We calculated the defect formation energy and maximum shift of a host atom of 10 point defects in crystals that contain antimony with PBEsol, running the calculations in the unnamed plane-wave code. The table gathers the results.

| crystal | crystal structure | defect | defect formation energy (eV) | max. shift of a host atom (Å) |
|---|---|---|---|---|
| Al6InSb7 | R3m | Sb vacancy (site 1 of 7), cell of 41 atoms | 3.33 | 0.85 |
| Al4Ga2Sb5As | P3m1 | Sb vacancy (site 2 of 5), cell of 35 atoms | 2.95 | 0.81 |
| K2ZrSb2S6 | P-3 | Sb vacancy, cell of 32 atoms | 2.50 | 0.54 |
| Al2Ga2Sb3As | R3m | Ga vacancy (next to 4 Sb), cell of 31 atoms | 1.94 | 0.41 |
| ScPd6Sb | P4/mmm | O interstitial, cell of 33 atoms | 0.38 | 0.31 |
| NbGa2SbO8 | Cm | O vacancy (site 8 of 8), cell of 35 atoms | 5.23 | 0.29 |
| Na4Mg4Sb3P | Cm | Sb-on-P antisite, cell of 48 atoms | 0.05 | 0.22 |
| Ga4In3Sb6As | Cm | As-on-Ga antisite (site 1 of 4), cell of 28 atoms | 1.31 | 0.15 |
| Cu2Sb | P4/nmm | Sb vacancy, cell of 23 atoms | 1.88 | 0.12 |
| AlGa3Sb4 | Cm | Al-on-Ga antisite (site 4 of 4), cell of 32 atoms | -0.01 | 0.01 |

In this table, maximum shift of a host atom and defect formation energy tend to move in the same direction, with a larger maximum shift of a host atom in most cases pairing with a higher defect formation energy. The Sb vacancy in K2ZrSb2S6 and the O vacancy in NbGa2SbO8 run against this tendency. The Sb vacancy in K2ZrSb2S6 has the larger maximum shift of a host atom of the two (0.54 Å and 0.29 Å), while its defect formation energy is lower (2.50 eV and 5.23 eV).

We can also point to the O interstitial in ScPd6Sb and the Sb vacancy in Cu2Sb as an exception. The values of maximum shift of a host atom are 0.31 Å and 0.12 Å, so the O interstitial in ScPd6Sb has the larger maximum shift of a host atom. Its defect formation energy, though, is lower than that of the Sb vacancy in Cu2Sb, with 0.38 eV against 1.88 eV. Scanning the defect formation energy column, you will find the largest value for the O vacancy in NbGa2SbO8, at 5.23 eV, and the smallest for the Al-on-Ga antisite in AlGa3Sb4, at -0.01 eV.

Each defect is neutral, and its energy is for atoms exchanged with the pure elements.